This page collects the calculated refractive index and mean nearest-neighbour distance of 19 crystals that contain zirconium, obtained with r2SCAN in the unnamed code.

```
crystal	structure	long-wavelength refractive index	mean nearest-neighbour distance (Å)
ZrSiO4	I4_1/amd	1.969	1.709
ZrHfO4	I-4m2	1.999	2.066
ThZr2O6	P-31m	2.083	2.130
BaZrO3	I4/mcm	2.117	2.267
ZrHfTi2O8	Cm	2.121	1.908
ZrHfO4	Pc	2.168	2.080
Ba2ZrPbO6	Fm-3m	2.175	2.274
Sr2ZrTiO6	Fm-3m	2.192	2.143
ZrHf3O8	P-42m	2.195	2.059
Zr3HfO8	P1	2.226	2.066
ZrTiO4	Pmma	2.236	1.984
PbZrO3	R3m	2.322	2.108
Zr2HfTiO8	Amm2	2.341	2.000
Zr2AsP3S12	Pm	2.402	2.108
Sr2ZrPdO6	Fm-3m	2.407	2.154
Zr3TiN4O2	Amm2	2.414	1.966
ZrAsPS6	Pm	2.424	2.136
Zr2As3PS12	Pm	2.466	2.165
Zr2TiZn3N6	P31m	2.933	2.012
```

No clear trend connects refractive index with mean nearest-neighbour distance in this table. Similar refractive index does not mean similar mean nearest-neighbour distance: ZrSiO4 and ZrHfO4 (I-4m2) have 1.969 and 1.999, but 1.709 Å and 2.066 Å.